## Calculated band gaps for crystals that contain magnesium

The following table holds calculated values of the band gaps for 14 crystals that contain magnesium. The calculations were done with BLYP in VASP. Unlike the other columns, the mean atomic mass follows from the formula and not from the calculations.

\begin{tabular}{lrr}
\hline
crystal & mean atomic mass (u) & band gap (eV) \\
\hline
Mg2B3 (C2/m) & 16 & 0.0 \\
MgB2 (P6/mmm) & 15 & 0.0 \\
MgScS2I (I-4m2) & 52 & 2.0 \\
MgO (R-3m) & 20 & 4.1 \\
MgO (zinc blende) & 20 & 3.7 \\
Mg2C3 (C2/m) & 17 & 1.5 \\
MgSnN2 (P3m1) & 43 & 0.0 \\
MgZnO2 (Pm) & 30 & 1.7 \\
MgCdO2 (Pm) & 42 & 0.8 \\
MgZrN2 (P3m1) & 36 & 2.2 \\
MgO (CsCl type) & 20 & 2.4 \\
Mg3ZnCd2O6 (Pm) & 38 & 1.0 \\
Mg3Zn2CdO6 (Pm) & 34 & 1.3 \\
Mg4CdS5 (R3m) & 37 & 2.2 \\
\hline
\end{tabular}

No clear tendency is found when the mean atomic mass is compared with the band gap in this set. As is usual for BLYP, the calculated band gaps are expected to be smaller than measured ones.